### Crystals of space group C2/m and their effective electron mass and band gap

For 9 crystals of space group C2/m, this entry gives effective electron mass and band gap as obtained from MS2 calculations in VASP. Relaxed structures served as input, obtained beforehand with r2SCAN. Being fixed by the formula, the mean atomic mass is listed for reference and was not calculated.

```
crystal,mean atomic mass (u),electron mass (mₑ),band gap (eV)
Y2Hf2O7,58.80,0.48,4.6
YScGaN3,40.93,0.39,0.9
Y2Si2O7,31.45,0.52,5.2
YScInN3,48.45,0.40,1.2
YScAlN3,33.81,0.32,0.6
AgSbS3,65.16,0.27,1.1
ZrHf2GeO8,54.07,0.62,2.7
Y2Ge2O7,39.55,0.44,4.4
AgPS3,47.00,1.69,1.7
```

In most cases, a crystal whose band gap is larger also has a larger effective electron mass. Compared with AgPS3, Y2Hf2O7 has a larger band gap, 4.6 eV against 1.7 eV. Even so, its effective electron mass of 0.48 mₑ is smaller than that of AgPS3, 1.69 mₑ. Replacing one element by the next in its group raises the effective electron mass at each step: YScAlN3 0.32 mₑ, YScGaN3 0.39 mₑ, YScInN3 0.40 mₑ.